Calculated volume per atom and formation energy of crystals that contain niobium

The table lists the volume per atom and formation energy of 12 crystals that contain niobium, calculated with PBEsol in VASP.

| crystal | structure | volume per atom (Å³) | formation energy (eV/atom) |
|---|---|---|---|
| NbVWS8 | Cm | 26.7 | -0.410 |
| NbCo | CsCl type | 14.2 | -0.036 |
| Ta2Nb3N5 | Immm | 10.5 | -1.183 |
| HfNb4C2N3 | R3m | 10.9 | -1.126 |
| LaNb2AgO7 | I-4m2 | 14.4 | -2.624 |
| HfNb5CN5 | P3m1 | 10.7 | -1.259 |
| Ta2NbW2C5 | C2/m | 10.7 | -0.331 |
| TaNb5C6 | P-6m2 | 11.3 | -0.219 |
| Sr3NbInO7 | I4mm | 14.4 | -2.676 |
| Zr2TaNbN4 | Cm | 11.1 | -1.608 |
| ScNbFe2Mo2 | Imm2 | 14.8 | -0.057 |
| TiNbAl2Rh4 | Pmm2 | 14.4 | -0.626 |

Volume per atom: maximum 26.7 Å³ (NbVWS8), minimum 10.5 Å³ (Ta2Nb3N5). No clear link between volume per atom and formation energy is visible here.